The table below lists the density of states near the Fermi level and formation energy of 10 crystals of space group Pmm2, as I calculated them with PBE in VASP 6.6.1.

| crystal | DOS within 0.2 eV of the Fermi level (states/eV per atom) | formation energy (eV/atom) |
|---|---|---|
| Ta3NbN4 | 0.044 | -1.159 |
| Nb4CN3 | 0.394 | -1.016 |
| ZrTiMo2Si4 | 0.570 | -0.338 |
| FeCoNi3Pt3 | 1.203 | -0.116 |
| Ni3Ag2AuSn2 | 0.553 | -0.020 |
| Ga3Au3Bi2 | 0.449 | -0.019 |
| Ni3Au3Sn2 | 0.616 | -0.017 |
| TlCdAg2 | 0.305 | 0.067 |
| AlIn3Sb3N | 0.211 | 0.124 |
| Ag3Ir | 0.640 | 0.317 |

No crystal here has a formation energy above that of Ag3Ir (0.317 eV/atom) or below that of Ta3NbN4 (-1.159 eV/atom). In these data the density of states near the Fermi level shows no clear dependence on the formation energy. The 3 crystals that contain nitrogen have a mean formation energy of -0.684 eV/atom, the others one of -0.018 eV/atom.